The table lists the ionisation energy, minimum direct gap and electron affinity of 7 films with (001) faces that contain silicon. All values were calculated with PBEsol in GPAW. Geometry relaxation was done separately, using PBE.

```
crystal         crystal structure                    film  ionisation energy (eV)  minimum direct gap (eV)  electron affinity (eV)
SiO2(001)                P4_12_12                  12.4 Å                     8.1                      3.8                     4.4
MgSiO3(001)                  C2/c                   9.9 Å                     6.2                      2.9                     3.4
SiGeO4(001)                P2_1/c                   9.4 Å                     7.1                      2.6                     4.6
SnSiO4(001)                  P2_1                   9.4 Å                     8.2                      2.5                     5.7
Si(001)                      C2/m        17.4 Å, H-capped                     4.7                      1.0                     3.9
SiGe6(001)                   C2/m         9.2 Å, H-capped                     4.4                      1.0                     3.7
Si2Ge3O10(001)                  –  7 Å, Si at the surface                     7.4                      0.4                     7.1
```

The ionisation energy spans from 4.4 eV for SiGe6(001) to 8.2 eV for SnSiO4(001). A higher ionisation energy usually goes with a larger electron affinity in this table. SiO2(001) goes against this. Its ionisation energy is higher than that of SiGeO4(001) (8.1 eV against 7.1 eV). Yet its electron affinity is smaller (4.4 eV against 4.6 eV).